Here we collect the longitudinal speed of sound and volume per atom of 12 crystals of space group Imm2. The values come from calculations with rigid-ion Morse, run in LAMMPS.

```
crystal       longitudinal speed of sound (km/s)  volume per atom (Å³)
SrCaZr2O6                                  7.695                  13.6
MnZn2O3                                    5.657                  12.4
BaMgMnO3                                   5.474                  14.0
Mg2Zn2SiSnO8                               6.591                  10.6
Mg2Co3O5                                   6.204                  12.1
Mg2Zn2SiGeO8                               7.862                   9.9
Zn2NiO3                                    5.941                  11.7
Mg4Zn3O7                                   7.852                   9.3
CaMgTi2O6                                  8.949                  10.8
TiZn2Ni2SiO8                               7.388                  10.0
SiGe2SnO8                                  7.813                   9.7
Ti2SiGeO8                                  9.692                   9.7
```

The volume per atom ranges from 9.3 Å³ for Mg4Zn3O7 to 14.0 Å³ for BaMgMnO3. Crystals with a larger volume per atom mostly have a lower longitudinal speed of sound. SrCaZr2O6 and Zn2NiO3 break the pattern. The volume per atom is 13.6 Å³ for SrCaZr2O6 and 11.7 Å³ for Zn2NiO3. The longitudinal speed of sound is 7.695 km/s for SrCaZr2O6 and 5.941 km/s for Zn2NiO3, so that of SrCaZr2O6 is higher. This is not the only exception. For CaMgTi2O6 and SiGe2SnO8, the volume per atom is 10.8 Å³ and 9.7 Å³, so CaMgTi2O6 has the larger volume per atom. The longitudinal speed of sound is 8.949 km/s for CaMgTi2O6 and 7.813 km/s for SiGe2SnO8, so the longitudinal speed of sound of CaMgTi2O6 is higher. We can split the table in two. The 5 crystals that contain silicon average 10.0 Å³ in volume per atom. The others average 12.0 Å³.